# Table of shear modulus, volume per atom, density and bulk modulus for crystals that contain oxygen

Here are 13 crystals that contain oxygen. For each I give the shear modulus, volume per atom, density and bulk modulus as I calculated them at the rigid-ion Morse level with LAMMPS 22 Jul 2025.

```
crystal        structure  shear modulus (GPa)  volume per atom (Å³)  density (g/cm³)  bulk modulus (GPa)
Sr3CaAl6O13          R3m                 22.4                  15.7            3.088                79.5
SrCaO2              Pnma                 32.7                  15.9            4.162                81.3
ZrSi2SnO8             Cm                 14.7                  24.2            2.252                85.0
SrCa3Al6O13          R3m                 24.9                  15.0            2.788                93.4
Mg3ZnO4            P-43m                 31.8                  12.0            3.498               128.3
Mg2SnO4             Pbam                 75.4                  11.2            4.913               144.4
Mg2ZrO4             Imma                 61.0                  12.0            4.024               145.2
Zn4Si2GeSnO12         R3                 58.0                   9.9            5.906               146.2
MgZn6O7              R3m                 36.7                  11.7            5.350               146.8
Zn2SiSnO6         P2_1/c                 98.8                   9.7            6.396               196.9
MgAl2O4           spinel                 80.0                   9.4            3.594               210.5
ZrGe2SnO8            P-1                131.1                  10.1            6.642               273.2
Si2GeSnO8           P2/m                125.5                   9.5            5.498               274.4
```

Where the bulk modulus is higher, the shear modulus is mostly higher as well. MgZn6O7 and Mg2SnO4 don't fit the trend. Although MgZn6O7 has the higher bulk modulus (146.8 GPa versus 144.4 GPa), its shear modulus is lower: 36.7 GPa against 75.4 GPa. For the 3 crystals that contain germanium I get a mean shear modulus of 104.9 GPa, against 47.8 GPa for all the others.